### Computed maximum shift of a host atom and defect formation energy for hydrogen interstitials

For 11 hydrogen interstitials we calculated the maximum shift of a host atom and defect formation energy with r2SCAN, using the unnamed plane-wave code. The results are collected in the table below.

| crystal | crystal structure | defect | max. shift of a host atom (Å) | defect formation energy (eV) |
|---|---|---|---|---|
| Ca3ZnCu2O6 | P2/m | H interstitial, cell of 25 atoms | 0.734 | 0.33 |
| Ge4Sn | C2/m | H interstitial, cell of 31 atoms | 0.545 | 1.55 |
| KCrO2 | C2/m | H interstitial, cell of 33 atoms | 0.443 | 2.27 |
| WO3 | P4/ncc | H interstitial, cell of 33 atoms | 0.388 | -0.24 |
| Ti3NbO8 | Cmmm | H interstitial, cell of 25 atoms | 0.233 | 0.76 |
| HfVN2 | P-6m2 | H interstitial, cell of 33 atoms | 0.162 | 0.44 |
| TaNb2C3 | P2/m | H interstitial, cell of 25 atoms | 0.158 | 1.84 |
| TiW2B6 | R-3m | H interstitial, cell of 37 atoms | 0.074 | 2.46 |
| TaNb3PN3 | Pm | H interstitial, cell of 33 atoms | 0.049 | 0.30 |
| TiNbB2 | Amm2 | H interstitial, cell of 29 atoms | 0.047 | -0.20 |
| Sc2MnPt9 | P4/mmm | H interstitial, cell of 25 atoms | 0.042 | 0.45 |

Knowing the maximum shift of a host atom of a crystal in this set does not tell you much about its defect formation energy. The defects are neutral, and their energies are for atoms exchanged with the pure elements.